### Density and mean nearest-neighbour distance across crystals that contain bismuth

Here are 14 crystals that contain bismuth with their density and mean nearest-neighbour distance. These values come from SevenNet-0 calculations run in SevenNet 0.13.0. Only the mean atomic mass is not a result of the calculations, since it is just the formula weight divided by the number of atoms.

| crystal | structure | mean atomic mass (u) | density (g/cm³) | mean nearest-neighbour distance (Å) |
|---|---|---|---|---|
| AuBi3 | Fm-3m | 205.98 | 12.1 | 3.323 |
| Sr4Bi2O | I4/mmm | 112.06 | 5.8 | 2.892 |
| Zn2Bi | P6/mmm | 113.25 | 8.4 | 2.772 |
| ZrCoBi | half-Heusler | 119.71 | 9.7 | 2.710 |
| ScBi3Se2O4 | Amm2 | 89.38 | 8.2 | 2.400 |
| YPb2BiO6 | P4/mmm | 80.83 | 8.2 | 2.291 |
| K3Nb2BiO9 | P4mm | 43.74 | 5.2 | 2.204 |
| Ba2NbBiO6 | Pmm2 | 67.25 | 6.1 | 2.149 |
| LaAl2BiO6 | P4/mmm | 49.78 | 7.6 | 2.052 |
| BiSbO4 | C2/c | 65.79 | 7.8 | 2.041 |
| TiAlBi2O6 | Amm2 | 58.88 | 7.9 | 1.972 |
| ScAl2BiO6 | R3 | 40.39 | 6.3 | 1.969 |
| AlBiO3 | R-3 | 56.79 | 6.2 | 1.963 |
| Al3BiO6 | C2 | 38.59 | 4.5 | 1.787 |

The density ranges from 4.5 g/cm³ for Al3BiO6 up to 12.1 g/cm³ for AuBi3. Mean atomic mass and density broadly move in the same direction in this set: a higher mean atomic mass tends to come with a higher density. Compare Sr4Bi2O with TiAlBi2O6. Although Sr4Bi2O has the higher mean atomic mass, 112.06 u against 58.88 u, its density of 5.8 g/cm³ is lower than that of TiAlBi2O6, 7.9 g/cm³. The atoms of Sr4Bi2O are heavier than those of TiAlBi2O6, yet Sr4Bi2O is the less dense of the two. The reason is that they take up more room: 32.198 Å³ per atom against 12.363 Å³. We see the same kind of exception with Ba2NbBiO6 and LaAl2BiO6. Although the mean atomic mass of Ba2NbBiO6 is higher (67.25 u against 49.78 u), its density is lower: 6.1 g/cm³ for Ba2NbBiO6 versus 7.6 g/cm³ for LaAl2BiO6. Why is Ba2NbBiO6 less dense than LaAl2BiO6 when its atoms are heavier? Each atom takes up more space, 18.323 Å³ against 10.941 Å³, and that more than makes up for the extra mass. Splitting the table helps here: 11 crystals contain oxygen, with a mean density of 6.7 g/cm³, while the others average 10.1 g/cm³.